# A table of gap between filled and empty levels, outward shift of the neighbours and maximum shift of a host atom for tellurium vacancies

We calculated the gap between filled and empty levels, outward shift of the neighbours and maximum shift of a host atom of 16 tellurium vacancies with PBEsol, using VASP, and collected the results in the table.

| crystal | crystal structure | defect | gap between filled and empty levels (eV) | mean outward shift of neighbours (Å) | max. shift of a host atom (Å) |
|---|---|---|---|---|---|
| HgTe | zinc blende | Te vacancy, cell of 31 atoms | 0.000 | 0.602 | 0.602 |
| Sb4AsTe4Br | – | Te vacancy (site 2 of 4), sheet, cell of 19 atoms | 0.000 | −0.189 | 0.792 |
| ScInSb2Te6 | – | Te vacancy (site 3 of 6), sheet, cell of 19 atoms | 0.000 | −0.039 | 0.419 |
| Bi4P2Te5Se | P3m1 | Te vacancy (site 2 of 5), cell of 35 atoms | 0.000 | −0.211 | 0.239 |
| ZnHg4Te5 | R3m | Te vacancy (site 1 of 5), cell of 29 atoms | 0.000 | −0.190 | 2.374 |
| Sb4Te4SeS | – | Te vacancy (site 1 of 4), sheet, cell of 19 atoms | 0.144 | −0.166 | 0.540 |
| Zn3Te2S | P3m1 | Te vacancy (site 2 of 4), cell of 35 atoms | 0.213 | −0.376 | 0.651 |
| BaSrGa4Te8 | C2 | Te vacancy (site 2 of 4), cell of 27 atoms | 0.364 | −0.281 | 0.410 |
| ZnCdHgTe3 | P3m1 | Te vacancy (next to 3 Hg and 1 Zn), cell of 23 atoms | 0.722 | −0.154 | 1.364 |
| MnCd4Te5 | I-4 | Te vacancy (next to 4 Cd), cell of 29 atoms | 0.778 | −0.408 | 0.853 |
| Al7Te10 | R32 | Te vacancy (site 1 of 5), cell of 33 atoms | 0.822 | −0.354 | 0.571 |
| Zn2CdTe3 | P3m1 | Te vacancy (next to 4 Zn), cell of 23 atoms | 0.971 | −0.054 | 0.946 |
| MgZnCd3Te5 | R3m | Te vacancy (next to 3 Cd and 1 Mg), cell of 29 atoms | 0.974 | −0.345 | 0.844 |
| Mg2ZnCdTe4 | P3m1 | Te vacancy (next to 4 Mg), cell of 31 atoms | 1.036 | −0.346 | 0.528 |
| Mg4TeSe3 | P3m1 | Te vacancy, cell of 31 atoms | 1.131 | −0.116 | 0.944 |
| MgTe | Imm2 | Te vacancy, +0.5% biaxial strain in the (110) plane, cell of 31 atoms | 1.821 | −0.392 | 0.418 |

Start with the extremes: the maximum shift of a host atom is largest for the Te vacancy in ZnHg4Te5, at 2.374 Å, and smallest for the Te vacancy in Bi4P2Te5Se, at 0.239 Å. Knowing the maximum shift of a host atom of a crystal here tells you little about its outward shift of the neighbours. The 3 crystals that contain mercury have a mean maximum shift of a host atom of 1.447 Å, the others one of 0.627 Å.